# Lattice parameter a and density of crystals of the CsCl type

We calculated the lattice parameter a and density of 14 crystals of the CsCl type with rVV10 in VASP 6.6.1. The table gives the values. No calculation was needed for the mean atomic mass, which followed from the formula.

```
crystal  a (Å)  mean atomic mass (u)  density (g/cm³)
MgSc     3.579                 34.63              2.5
ScCu     3.264                 54.25              5.2
YZn      3.584                 77.14              5.6
MgAg     3.339                 66.09              5.9
AlCo     2.859                 42.96              6.1
MgPd     3.199                 65.36              6.6
NbV      3.182                 71.92              7.4
ScPt     3.324                120.02             10.8
YIr      3.458                140.56             11.3
PtSi     3.114                111.58             12.3
ZrIr     3.337                141.72             12.7
NbW      3.264                138.37             13.2
LuIr     3.387                183.59             15.7
HfIr     3.312                185.36             16.9
```

Comparing the mean atomic mass with the lattice parameter a gave no clear pattern for the crystals in the table. The largest lattice parameter a in the table was found for YZn (3.584 Å), the smallest lattice parameter a for AlCo (2.859 Å).